### Computed mean nearest-neighbour distance, elastic constant C11 and elastic constant C44 of crystals of space group I4/m

What you see in the table are the mean nearest-neighbour distance, elastic constant C11 and elastic constant C44 of 18 crystals of space group I4/m, calculated with MACE-MPA-0 using MACE 0.3.16.

| crystal | mean nearest-neighbour distance (Å) | C11 (GPa) | C44 (GPa) |
|---|---|---|---|
| Na4PtO4 | 2.12 | 49.2 | 14 |
| Sr5TeSe4 | 3.13 | 81.9 | 21 |
| Sr2TiMoS6 | 2.54 | 108.3 | 22 |
| Mg4ZnSe5 | 2.73 | 114.3 | 42 |
| Ba4CaO5 | 2.59 | 117.4 | 35 |
| Ba4PbO5 | 2.73 | 119.5 | 31 |
| Sr2TiOsS6 | 2.53 | 120.2 | 19 |
| Sr2TiRuS6 | 2.53 | 126.4 | 25 |
| Au4TeSe5 | 2.75 | 131.9 | 16 |
| Ba2NbSnO6 | 2.25 | 178.5 | 67 |
| Al4Rh | 2.71 | 183.2 | 24 |
| ZnCd4O5 | 2.25 | 188.8 | 48 |
| Ca4ZnO5 | 2.31 | 188.8 | 69 |
| NiIr4Si10 | 2.41 | 218.7 | 42 |
| Mg4ZnO5 | 2.12 | 270.9 | 124 |
| Sc4AlN5 | 2.17 | 405.4 | 169 |
| Zr4HfO10 | 2.22 | 458.9 | 41 |
| Hf5CN4 | 2.25 | 523.6 | 148 |

The elastic constant C11 spans from 49.2 GPa for Na4PtO4 up to 523.6 GPa for Hf5CN4. In general, a higher elastic constant C44 comes with a higher elastic constant C11 in this table, with some exceptions. One pair that breaks the pattern is Mg4ZnSe5 and Al4Rh. The elastic constant C44 of Mg4ZnSe5 is 42 GPa and that of Al4Rh is 24 GPa, yet the elastic constant C11 of Mg4ZnSe5, 114.3 GPa, is lower than the 183.2 GPa of Al4Rh.